**Crystals that contain lead: elastic constant C13, mean nearest-neighbour distance and Young's modulus**

This section reports the elastic constant C13, mean nearest-neighbour distance and Young's modulus of 17 crystals that contain lead. The values were computed at the MACE-MPA-0 level using MACE 0.3.16. Mean atomic masses are taken from the formula of each crystal.

| crystal | C13 (GPa) | mean nearest-neighbour distance (Å) | mean atomic mass (u) | Young's modulus (GPa) |
|---|---|---|---|---|
| HfNbPb2O6 (P4mm) | 75.2 | 2.12 | 78.2 | 104.6 |
| Li2MgPb (P6_3/mmc) | 5.2 | 2.85 | 61.3 | 45.3 |
| Mg4PbBi2P2 (P4/mmm) | 31.0 | 2.72 | 87.1 | 35.8 |
| SnPb3C4 (P3m1) | 40.9 | 2.26 | 98.5 | 107.9 |
| LiPb2BiO6 (R3) | 41.9 | 2.20 | 72.6 | 96.7 |
| CdPb2Se3 (P-3m1) | 36.9 | 3.00 | 127.3 | 48.3 |
| Cd2PbS3 (P-3m1) | 48.1 | 2.79 | 88.0 | 67.3 |
| CuPbO2 (P4/mmm) | 62.9 | 2.16 | 75.7 | 99.6 |
| TiPbSO2 (P4/mmm) | 39.4 | 2.25 | 63.8 | 152.6 |
| ZnSn2PbO6 (R3) | 90.5 | 2.13 | 60.6 | 157.0 |
| Nb3SnPb2O9 (P4/mmm) | 138.3 | 2.21 | 63.7 | 131.9 |
| NiAuPb4 (I422) | 47.8 | 2.98 | 180.7 | 39.0 |
| RuPbO4 (P-42_1m) | 85.3 | 2.01 | 62.0 | 83.8 |
| CaTa3Pb2O9 (P4/mmm) | 108.2 | 2.17 | 76.1 | 173.9 |
| SiSn2Pb7 (R3m) | 24.0 | 2.87 | 171.6 | 20.1 |
| Si6GePb2C7 (P3m1) | 66.1 | 2.01 | 46.2 | 78.0 |
| Cs2SnPbCl6 (P4/mmm) | 9.7 | 3.07 | 80.4 | 27.5 |

The elastic constant C13 ranges from 5.2 GPa for Li2MgPb to 138.3 GPa for Nb3SnPb2O9. Crystals with a larger mean nearest-neighbour distance tend to have a lower elastic constant C13. The tendency does not hold for Nb3SnPb2O9 and Si6GePb2C7: Nb3SnPb2O9 has the larger mean nearest-neighbour distance, 2.21 Å against 2.01 Å, but a higher elastic constant C13, 138.3 GPa against 66.1 GPa. The mean elastic constant C13 is 80.2 GPa for the 8 crystals that contain oxygen. It is 34.4 GPa for all other crystals in the table.

Such calculations do not establish that the crystals can be made. Some of them have been described only on paper.